Calculated net spin moment per atom and formation energy of crystals of space group Immm that contain cobalt

Calculations with PBE+U in VASP 6.6.1 gave the net spin moment per atom and formation energy shown below for 8 crystals of space group Immm that contain cobalt. Unlike the other columns, the mean atomic mass is fixed by the formula alone.

\begin{tabular}{lrrr}
\hline
crystal & net moment per atom (μB) & formation energy (eV/atom) & mean atomic mass (u) \\
\hline
MgCo2O3 & 0.0 & -1.66 & 31.7 \\
Sr3CoSb2O9 & 0.0 & -2.44 & 47.3 \\
EuFeCo4 & 0.3 & 0.09 & 73.9 \\
EuCoGe2 & 1.7 & -0.38 & 89.0 \\
NaTi4Co3O12 & 0.1 & -2.64 & 29.2 \\
Mg2CoO3 & 0.0 & -2.46 & 25.9 \\
Cr2CoTeO6 & 0.0 & -1.16 & 38.7 \\
GdCo10Mo2 & 0.4 & -0.02 & 72.2 \\
\hline
\end{tabular}

Sorting by net spin moment per atom shows a tendency: a larger net spin moment per atom is usually paired with a higher mean atomic mass. One exception is NaTi4Co3O12 against Sr3CoSb2O9: NaTi4Co3O12 has the larger net spin moment per atom (0.1 μB against 0.0 μB), yet its mean atomic mass is lower (29.2 u against 47.3 u).

Some of these crystals exist only on paper, and calculations of this kind do not show which ones can be made.